Computed values of bulk modulus, c-axis product of resistivity and mean free path and basal-plane Drude plasma energy for crystals that contain titanium

Listed below are the bulk modulus, c-axis product of resistivity and mean free path and basal-plane Drude plasma energy of 6 crystals that contain titanium. None of the values is taken from experiment: each was calculated with PBEsol, with the unnamed code used for the runs.

```json
[
  {"crystal": "TiNb2CN2", "structure": "I4/mmm", "bulk modulus (GPa)": 295, "c-axis product of resistivity and mean free path (×10⁻¹⁶ Ω m²)": 26.369, "basal-plane Drude plasma energy (eV)": 8.89},
  {"crystal": "Ti2NbC2N", "structure": "I4mm", "bulk modulus (GPa)": 295, "c-axis product of resistivity and mean free path (×10⁻¹⁶ Ω m²)": 8.563, "basal-plane Drude plasma energy (eV)": 6.12},
  {"crystal": "HfTiPC", "structure": "P3m1", "bulk modulus (GPa)": 183, "c-axis product of resistivity and mean free path (×10⁻¹⁶ Ω m²)": 16.295, "basal-plane Drude plasma energy (eV)": 3.74},
  {"crystal": "TiTa2Al", "structure": "P4/mmm", "bulk modulus (GPa)": 163, "c-axis product of resistivity and mean free path (×10⁻¹⁶ Ω m²)": 7.282, "basal-plane Drude plasma energy (eV)": 4.31},
  {"crystal": "TiAl2Rh", "structure": "P3m1", "bulk modulus (GPa)": 125, "c-axis product of resistivity and mean free path (×10⁻¹⁶ Ω m²)": 12.765, "basal-plane Drude plasma energy (eV)": 3.94},
  {"crystal": "Ti2Zn", "structure": "P6_3/mmc", "bulk modulus (GPa)": 122, "c-axis product of resistivity and mean free path (×10⁻¹⁶ Ω m²)": 5.753, "basal-plane Drude plasma energy (eV)": 2.96}
]
```

On the whole, a higher bulk modulus is accompanied by a higher basal-plane Drude plasma energy, though some exceptions occur. If HfTiPC is compared with TiTa2Al, the tendency is seen to be reversed. The bulk modulus of HfTiPC (183 GPa) is higher than that of TiTa2Al (163 GPa), whereas its basal-plane Drude plasma energy (3.74 eV) is lower than that of TiTa2Al (4.31 eV). For the 3 crystals that contain carbon, the bulk modulus averages 258 GPa. The remaining crystals average 137 GPa.